**Table of maximum atomic spin moment and gap between filled and empty levels for point defects in crystals that contain bromine**

We calculated the maximum atomic spin moment and gap between filled and empty levels of 15 point defects in crystals that contain bromine with PBE, using Quantum ESPRESSO, and list them in the following table.

| crystal | crystal structure | defect | max. spin moment of an atom (μB) | gap between filled and empty levels (eV) |
|---|---|---|---|---|
| Rb2SnBr6 | Fm-3m | 16.7% Te | 0.421 | 0.00 |
| Cs6ZnCdBr10 | I-42m | Cs interstitial, cell of 37 atoms | 0.183 | 0.34 |
| KNaBr2F8 | I422 | Li interstitial, cell of 25 atoms | 0.283 | 0.91 |
| Li4H3BrO3 | P2_1/m | 6.25% Co | 1.691 | 0.63 |
| RbBr | rock salt | 25% S | 0.848 | 0.00 |
| Pb2BrClF2 | P4mm | S-doped, cell of 24 atoms | 0.697 | 0.57 |
| Au2BrCl | I4_1md | Cl vacancy, −2.4% biaxial strain in the (001) plane, cell of 31 atoms | 0.112 | 0.07 |
| CsPb2Br5 | I4/mcm | Ba-doped, cell of 32 atoms | 0.072 | 0.00 |
| Zr2BrN2Cl | – | V-doped, sheet, cell of 24 atoms | 0.660 | 0.00 |
| K3BrCl2 | P-6m2 | K vacancy (next to 6 Cl), cell of 23 atoms | 0.142 | 0.00 |
| LaSeBr | Pnma | 25% S | 0.349 | 0.00 |
| Li6BrClO2 | P4/mmm | Li vacancy (10-fold site), cell of 29 atoms | 0.274 | 0.00 |
| CsAlBr4 | Pnma | Br interstitial, cell of 25 atoms | 0.505 | 0.67 |
| Y2CBrN3 | Cmmm | Ge-doped, cell of 28 atoms | 0.182 | 0.44 |
| La2I3Br3 | P-6 | La vacancy (next to 3 Br and 6 I), cell of 23 atoms | 0.206 | 0.11 |

Li4H3BrO3 with 6.25% Co has the largest maximum atomic spin moment (1.691 μB) and Ba-doped CsPb2Br5 the smallest maximum atomic spin moment (0.072 μB). Compared across the table, gap between filled and empty levels and maximum atomic spin moment follow no evident pattern.